Table of computed surface energy and mean nearest-neighbour distance for films with (001) faces that contain silicon

Listed below are 17 films with (001) faces that contain silicon together with their surface energy and mean nearest-neighbour distance. These quantities were computed with MACE-MPA-0, and the calculations were run in MACE.

| crystal | crystal structure | film | surface energy (J/m²) | mean nearest-neighbour distance (Å) |
|---|---|---|---|---|
| CaSi(001) | Cmcm | 9.7 Å | 0.84 | 2.733 |
| WMoSi4(001) | I4_1/amd | 7.8 Å | 2.32 | 2.568 |
| WSi2(001) | I4/mmm | 11.8 Å | 2.24 | 2.564 |
| Ti2MoSi6(001) | C222 | 19.6 Å | 1.71 | 2.552 |
| W2Si3Ge(001) | Imma | 4.0 Å | 1.89 | 2.493 |
| BaPt4Si4(001) | I4/m | 6.9 Å | 1.02 | 2.493 |
| TiNbSi4(001) | C2/m | 14.3 Å | 1.90 | 2.483 |
| TiSi(001) | Pnma | 5.0 Å | 2.28 | 2.439 |
| PtIrSi2(001) | P2_1/m | 18.3 Å | 1.65 | 2.424 |
| TiCoSi(001) | Pnma | 13.8 Å | 2.78 | 2.375 |
| TiNiSi(001) | Pnma | 3.5 Å | 2.29 | 2.372 |
| MnSi(001) | P2_13 | 6.8 Å | 1.97 | 2.357 |
| NiPdSi2(001) | P2_1/m | 11.8 Å | 1.56 | 2.323 |
| CoPdSiGe(001) | P2_1 | 4.7 Å | 0.98 | 2.322 |
| CoNiSi4(001) | C2/m | 12.9 Å | 1.64 | 2.304 |
| NiSi(001) | Pnma | 11.0 Å | 1.89 | 2.286 |
| SiO2(001) | C2/c | 3.4 Å | 0.87 | 1.694 |

The surface energy does not follow the mean nearest-neighbour distance in any recognizable way across the crystals listed. Among the crystals in the table, 5 contain titanium. Their mean surface energy is 2.19 J/m², compared with 1.57 J/m² for the remainder. The values of the surface energy span the interval between 0.84 J/m², found for CaSi(001), and 2.78 J/m², found for TiCoSi(001).